### Single layers that contain iodine: electron affinity and mean nearest-neighbour distance

Listed below are 6 single layers that contain iodine with their electron affinity and mean nearest-neighbour distance. The values were calculated in the unnamed code at the r2SCAN+rVV10 level.

| crystal | electron affinity (eV) | mean nearest-neighbour distance (Å) |
|---|---|---|
| Cr2InFeI4O4 | 5.04 | 2.260 |
| NbI2O | 4.38 | 2.335 |
| Y2GeI2 | 4.31 | 2.994 |
| GeSnI2Br2 | 4.09 | 2.927 |
| PbIBr | 3.94 | 3.105 |
| PbI2 | 3.67 | 3.238 |

No crystal in the table had an electron affinity above that of Cr2InFeI4O4, which was 5.04 eV, or below that of PbI2, which was 3.67 eV. In most cases, a larger mean nearest-neighbour distance went with a smaller electron affinity. Y2GeI2 and GeSnI2Br2 went against this. With a mean nearest-neighbour distance of 2.994 Å, Y2GeI2 exceeded GeSnI2Br2, at 2.927 Å, yet the electron affinity of Y2GeI2 was 4.31 eV and thus larger than the 4.09 eV of GeSnI2Br2.